Crystals of two elements: density of states near the Fermi level, degree of spin polarisation near the Fermi level and maximum atomic spin moment

All 15 crystals of two elements in the table were run through VASP with OFR2 to obtain their density of states near the Fermi level, degree of spin polarisation near the Fermi level and maximum atomic spin moment. The geometries used here come from an earlier relaxation with PBEsol.

| crystal | structure | DOS within 0.2 eV of the Fermi level (states/eV per atom) | degree of spin polarisation (%) | max. spin moment of an atom (μB) |
|---|---|---|---|---|
| Fe6Si | R-3m | 0.800 | 6.78 | 2.30 |
| CoRh | Amm2 | 1.306 | 7.57 | 1.83 |
| MnFe | R-3m | 1.130 | 14.55 | 0.93 |
| CoCu8 | I4/mmm | 0.403 | 24.21 | 1.56 |
| FeCo | Amm2 | 1.279 | 28.26 | 2.46 |
| Co3N2 | I4/mmm | 0.295 | 36.32 | 1.01 |
| CoCu5 | C2/m | 0.499 | 36.38 | 1.52 |
| Fe3N2 | I4/mmm | 0.737 | 37.33 | 2.32 |
| Mn3N2 | I4/mmm | 0.649 | 43.90 | 2.85 |
| Mn3Si | Pm-3n | 1.281 | 44.76 | 0.79 |
| CoPd5 | C2/m | 1.121 | 46.82 | 2.18 |
| AlNi3 | Cu3Au type | 0.710 | 55.81 | 0.28 |
| CoCu | Amm2 | 0.863 | 63.32 | 1.65 |
| CoNi | WC type | 0.981 | 69.71 | 1.72 |
| CoNi5 | C2/m | 1.162 | 73.34 | 1.76 |

For this set, density of states near the Fermi level shows no obvious dependence on maximum atomic spin moment. Mn3N2 has the largest maximum atomic spin moment of the set, 2.85 μB, while the smallest maximum atomic spin moment is that of AlNi3, 0.28 μB.